### Calculated density of states near the Fermi level, surface energy and work function of films that contain lithium

The table below lists the density of states near the Fermi level, surface energy and work function of 9 films that contain lithium. All values were calculated with PBEsol using GPAW.

| crystal | crystal structure | film | DOS within 0.2 eV of the Fermi level (states/eV per atom) | surface energy (J/m²) | work function (eV) |
|---|---|---|---|---|---|
| LiMoC2(11-20) | R-3m | 6.1 Å | 0.29 | 1.2 | 4.598 |
| LiIn2Ru(110) | Heusler | 11.4 Å | 0.56 | 1.1 | 4.265 |
| Li2CdGe(110) | Heusler | 6.7 Å | 0.42 | 0.7 | 3.974 |
| Li2AgSn2(001) | I4_1/amd | 19.8 Å | 0.38 | 1.1 | 3.959 |
| Li2Sn5(100) | P4/mbm | 15.2 Å | 0.35 | 0.5 | 3.790 |
| Li3In2(10-11) | R-3m | 11.7 Å | 0.32 | 0.8 | 3.377 |
| Li2AgGe(110) | Heusler | 4.4 Å | 0.46 | 0.6 | 3.306 |
| Li4RhH4(001) | I4/m | 4.0 Å | 0.24 | 0.7 | 3.070 |
| LiCoAs(001) | P4/nmm | 12.1 Å | 0.75 | 0.4 | 2.899 |

The surface energy of LiMoC2(11-20), 1.2 J/m², is the highest in the table, while that of LiCoAs(001), 0.4 J/m², is the lowest. If we compare the work function with the surface energy, we see a general tendency for a larger work function to come with a higher surface energy. The tendency is not without exceptions. Compare Li2Sn5(100) with Li4RhH4(001): the work function of Li2Sn5(100), 3.790 eV, is larger than the 3.070 eV of Li4RhH4(001), and yet the surface energy of Li2Sn5(100), 0.5 J/m², is lower than that of Li4RhH4(001), 0.7 J/m². A similar work function does not mean a similar surface energy. Li2CdGe(110) (3.974 eV) and Li2AgSn2(001) (3.959 eV) show this, with surface energies of 0.7 J/m² and 1.1 J/m².